Let's look at 9 point defects in crystals that contain strontium. We use Quantum ESPRESSO 7.5 with PBEsol to calculate their change in volume per atom and density of states near the Fermi level, and the table sums them up.

\begin{tabular}{lrrrr}
\hline
crystal & crystal structure & defect & change in volume (\%) & DOS within 0.4 eV of the Fermi level (states/eV per atom) \\
\hline
SrNi4O8 & R-3m & 25\% Co & -2.772 & 0.62 \\
Sr2TiNbO6 & I4/m & Ca-doped, cell of 30 atoms & -0.886 & 0.22 \\
SrCd & CsCl type & Ca-doped, cell of 32 atoms & -0.831 & 0.71 \\
SrPtGe3 & I4mm & 20\% Ca & -0.713 & 0.31 \\
Sr2TiRuO6 & P4/mmm & 16.7\% N & 0.008 & 0.27 \\
SrTl & P4/mmm & Ba-doped, +2.4\% biaxial strain in the (001) plane, cell of 32 atoms & 0.656 & 0.59 \\
SrAlSi & P-6m2 & In-doped, cell of 24 atoms & 1.181 & 0.39 \\
SrPd2As2 & I4/mmm & Ba-doped, cell of 25 atoms & 1.308 & 0.44 \\
Sr2ZrRuO6 & I4/m & 16.7\% F & 2.405 & 0.37 \\
\hline
\end{tabular}

We find no clear link between change in volume per atom and density of states near the Fermi level across this table. The change in volume per atom runs from −2.772 % for SrNi4O8 with 25% Co up to 2.405 % for Sr2ZrRuO6 with 16.7% F.